Crystals of space group P-62m: formation energy, lattice parameter a and density

The following 9 crystals of space group P-62m are listed with their formation energy, lattice parameter a and density, as calculated with PBE+D3(BJ) in the program GPAW. Unlike the other columns, the mean atomic mass is not calculated but taken from the formula of each crystal. Whether every one of these crystals can actually be made is not something these calculations reveal. Some are known only on paper.

```
crystal      mean atomic mass (u)  formation energy (eV/atom)  a (Å)  density (g/cm³)
BaLiBi                        118                      −0.825   8.20            6.013
Hf2Br3Cl3                      88                      −1.684   6.60            5.123
ZrHfBr3Cl3                     77                      −1.723   6.57            4.522
BaCl2                          69                      −2.752   8.07            3.980
AlB5Sb6                        68                       0.865   6.64            4.941
Zr2Br3Cl3                      66                      −1.762   6.57            3.847
Al3B3Sb2PN3                    36                       0.029   5.81            3.908
Ba2H3NO6                       32                      −1.613   6.98            3.998
Al3B3SbP2N3                    28                      −0.223   5.63            3.230
```

The highest density in the table belongs to BaLiBi (6.013 g/cm³), the lowest to Al3B3SbP2N3 (3.230 g/cm³). Crystals with a higher mean atomic mass tend to have a higher density as well. One counterexample is Zr2Br3Cl3, whose mean atomic mass of 66 u is higher than that of Ba2H3NO6 (32 u), although its density, 3.847 g/cm³, is lower than the 3.998 g/cm³ of Ba2H3NO6. Despite heavier atoms, Zr2Br3Cl3 has the lower density, since they take up more space (28.5 Å³ per atom against 13.4 Å³ for Ba2H3NO6). With density defined as mean atomic mass over volume per atom, the volume difference settles the comparison. Of the crystals listed, 3 contain nitrogen. Their mean density is 3.712 g/cm³, while that of the others is 4.738 g/cm³.